Calculated surface energy, minimum direct gap and mean nearest-neighbour distance for films with (11-20) faces

The table below lists the surface energy, minimum direct gap and mean nearest-neighbour distance of 9 films with (11-20) faces, all calculated with PBE in CP2K.

```
crystal          crystal structure   film  surface energy (J/m²)  minimum direct gap (eV)  mean nearest-neighbour distance (Å)
BN(11-20)                 wurtzite  7.7 Å                   2.19                     4.24                               1.5019
YCuO2(11-20)                  R-3m  5.3 Å                   1.03                     1.94                               1.9202
AlGaAsN(11-20)                P3m1  3.5 Å                   0.03                     2.17                               1.9771
AlInCdO4(11-20)                R3m  6.7 Å                   0.76                     1.23                               1.9815
SnGeSiC(11-20)                P3m1  3.7 Å                   0.72                     0.76                               2.0042
Ga2AsN(11-20)                  R3m  7.1 Å                   0.17                     0.60                               2.0731
ZnCdTeSe(11-20)                R3m  8.6 Å                   0.24                     1.51                               2.5542
BaHfS3(11-20)                 P3m1  8.9 Å                   0.00                     1.98                               2.5629
Sn2SeS(11-20)                 R-3m  8.4 Å                   0.18                     1.03                               2.7217
```

The highest surface energy in the table belongs to BN(11-20), at 2.19 J/m², and the lowest to BaHfS3(11-20), at 0.00 J/m². As a rule, though not a strict one, the crystals with a higher surface energy are those with a smaller mean nearest-neighbour distance. One exception is ZnCdTeSe(11-20) compared with AlGaAsN(11-20). Although the surface energy of ZnCdTeSe(11-20) is higher, at 0.24 J/m² against 0.03 J/m², its mean nearest-neighbour distance of 2.5542 Å is larger than the 1.9771 Å of AlGaAsN(11-20).